## Calculation of mean nearest-neighbour distance, formation energy and density for crystals of space group R-3c that contain oxygen

The mean nearest-neighbour distance, formation energy and density of 8 crystals of space group R-3c that contain oxygen were obtained from r2SCAN calculations performed with VASP and are collected in the table. Unlike the other quantities, the mean atomic mass follows from the composition alone and was not obtained from the calculations.

| crystal | mean nearest-neighbour distance (Å) | mean atomic mass (u) | formation energy (eV/atom) | density (g/cm³) |
|---|---|---|---|---|
| VBO3 | 1.51 | 22 | -2.67 | 4.06 |
| AgAsO3 | 1.81 | 46 | -0.74 | 5.11 |
| CdSeO3 | 1.91 | 48 | -0.57 | 5.48 |
| LuScO3 | 2.02 | 54 | -3.62 | 6.63 |
| NaBiO3 | 2.14 | 56 | -1.26 | 7.02 |
| SrSnO3 | 2.15 | 51 | -2.51 | 6.33 |
| SrNbO3 | 2.15 | 46 | -3.14 | 5.78 |
| LaAgO3 | 2.17 | 59 | -1.93 | 7.27 |

For the crystals listed, the formation energy does not follow the mean nearest-neighbour distance in any evident way. The mean nearest-neighbour distance of NaBiO3, 2.14 Å, is close to that of SrSnO3, 2.15 Å. The formation energy, however, is -1.26 eV/atom for NaBiO3 and -2.51 eV/atom for SrSnO3.